**Comparing density of states near the Fermi level, surface energy and work function across films with (11-20) faces**

To get a feel for how such data can be read, we start from a table of 15 films with (11-20) faces. Their density of states near the Fermi level, surface energy and work function were calculated with PBE in the unnamed code.

| crystal | crystal structure | film | DOS within 0.2 eV of the Fermi level (states/eV per atom) | surface energy (J/m²) | work function (eV) |
|---|---|---|---|---|---|
| Co2Ni3Cu2(11-20) | R3m | 3.7 Å | 1.31 | 2.11 | 4.5 |
| FeCoNi(11-20) | P3m1 | 5.0 Å | 1.24 | 2.28 | 4.3 |
| TiNb3N4(11-20) | P-6m2 | 4.4 Å | 0.79 | 2.73 | 3.8 |
| Ni2Cu5(11-20) | R-3m | 6.3 Å | 0.72 | 1.79 | 4.5 |
| TiTaAlC(11-20) | P6_3mc | 6.1 Å | 0.69 | 2.67 | 3.5 |
| HfNbAlC(11-20) | P-3m1 | 6.4 Å | 0.68 | 2.36 | 3.4 |
| Ti2AlN(11-20) | P6_3/mmc | 7.5 Å | 0.66 | 2.22 | 3.3 |
| ZrNbN2(11-20) | P-6m2 | 7.7 Å | 0.66 | 2.34 | 3.8 |
| CoNiSi3Ge(11-20) | R3m | 5.8 Å | 0.64 | 1.35 | 4.8 |
| InCu2Sb(11-20) | P-6m2 | 6.3 Å | 0.59 | 0.76 | 4.5 |
| ZnSiBi2(11-20) | R3m | 6.8 Å | 0.52 | 0.21 | 4.4 |
| Ba2N(11-20) | R-3m | 8.1 Å | 0.42 | 0.17 | 1.9 |
| Ge2PbC(11-20) | P-6m2 | 7.9 Å | 0.36 | 0.46 | 4.0 |
| Al2AsP(11-20) | R-3m | 12.7 Å | 0.34 | 0.76 | 4.7 |
| TaSi2SnC2(11-20) | P3m1 | 9.3 Å | 0.31 | 1.41 | 4.5 |

Reading down the column, we find that the density of states near the Fermi level is highest for Co2Ni3Cu2(11-20), at 1.31 states/eV per atom, and lowest for TaSi2SnC2(11-20), at 0.31 states/eV per atom. The density of states near the Fermi level and the surface energy generally go up together here: where the density of states near the Fermi level is higher, the surface energy is usually higher too. An exception can be found in Co2Ni3Cu2(11-20) and TiTaAlC(11-20). With 1.31 states/eV per atom, Co2Ni3Cu2(11-20) has a higher density of states near the Fermi level than TiTaAlC(11-20) with 0.69 states/eV per atom, yet its surface energy (2.11 J/m²) is lower than the surface energy of TiTaAlC(11-20) (2.67 J/m²).